The values in the table below are the bulk modulus, maximum zone-centre phonon frequency without LO shift, longitudinal speed of sound and Poisson's ratio of 12 crystals that contain tin, calculated with PET-MAD-S 1.6 using UPET 0.3.1.

| crystal | structure | bulk modulus (GPa) | max. phonon at Γ, no LO shift (cm⁻¹) | longitudinal speed of sound (km/s) | Poisson's ratio |
|---|---|---|---|---|---|
| CsSnI2Cl | Pmmm | 17.7 | 114.13 | 2.561 | 0.31 |
| AuSn3 | Cu3Au type | 58.6 | 115.60 | 2.735 | 0.42 |
| ZnSnBi2 | R3m | 36.5 | 177.82 | 2.863 | 0.30 |
| In2AuSn2Sb | R3m | 51.5 | 135.01 | 2.974 | 0.38 |
| Cu3AuSn4 | C2 | 83.7 | 231.42 | 3.632 | 0.36 |
| SnSb | rock salt | 57.2 | 28.13 | 3.807 | 0.26 |
| Al2Sn | Immm | 63.1 | 284.22 | 4.038 | 0.41 |
| BeCuSn2As4 | I-4 | 64.8 | 494.79 | 4.356 | 0.30 |
| Zn2Sn2SbAsP2 | P1 | 58.7 | 321.75 | 4.475 | 0.26 |
| GeSn2S3 | P-3m1 | 56.4 | 232.97 | 4.509 | 0.26 |
| PdSnS | Pca2_1 | 99.2 | 303.29 | 4.701 | 0.30 |
| Zr2SnN4 | Imma | 210.2 | 809.70 | 7.217 | 0.32 |

The maximum zone-centre phonon frequency without LO shift follows the longitudinal speed of sound fairly well, in the sense that crystals whose longitudinal speed of sound is higher mostly have a higher maximum zone-centre phonon frequency without LO shift too. SnSb and ZnSnBi2 go against the trend. With a longitudinal speed of sound of 3.807 km/s, SnSb lies above ZnSnBi2 at 2.863 km/s, while its maximum zone-centre phonon frequency without LO shift is lower, at 28.13 cm⁻¹ against 177.82 cm⁻¹.

A further case is GeSn2S3 set against BeCuSn2As4. Even though the longitudinal speed of sound of GeSn2S3 (4.509 km/s) is higher than that of BeCuSn2As4 (4.356 km/s), its maximum zone-centre phonon frequency without LO shift is lower, at 232.97 cm⁻¹ compared with 494.79 cm⁻¹ for BeCuSn2As4. Zr2SnN4 comes out with the highest maximum zone-centre phonon frequency without LO shift in the table (809.70 cm⁻¹), and SnSb with the lowest maximum zone-centre phonon frequency without LO shift (28.13 cm⁻¹).